Mean nearest-neighbour distance, Fermi velocity and formation energy of crystals of three elements: calculated values

For each of 7 crystals of three elements, the mean nearest-neighbour distance, Fermi velocity and formation energy were calculated with r2SCAN+D4 using VASP 6.6.1 and are given in the table below.

```
crystal  structure  mean nearest-neighbour distance (Å)  mean Fermi velocity (×10⁵ m/s)  formation energy (eV/atom)
AgInTe2       R-3m                                 2.98                           5.762                     −0.2657
AgInTe2     P4/mmm                                 2.97                           7.874                     −0.2386
TlAgSe2      I-4m2                                 2.73                           5.293                     −0.0277
TlAuSe2      I-4m2                                 2.71                           4.065                     −0.0117
CsSeN         Amm2                                 2.17                           3.263                      0.1628
CsSN          Amm2                                 2.08                           3.056                     −0.0643
CsNO          Amm2                                 1.89                           1.774                     −0.3045
```

AgInTe2 (P4/mmm) has the highest Fermi velocity in the table, 7.874 ×10⁵ m/s, and CsNO the lowest, 1.774 ×10⁵ m/s. Crystals with a higher Fermi velocity mostly have a larger mean nearest-neighbour distance as well.

AgInTe2 (P4/mmm) departs from the tendency relative to AgInTe2 (R-3m): a higher Fermi velocity (7.874 ×10⁵ m/s against 5.762 ×10⁵ m/s) with a smaller mean nearest-neighbour distance (2.97 Å against 2.98 Å). Averaged over the 3 crystals that contain silver, the Fermi velocity is 6.310 ×10⁵ m/s. Over the remaining crystals it is 3.040 ×10⁵ m/s.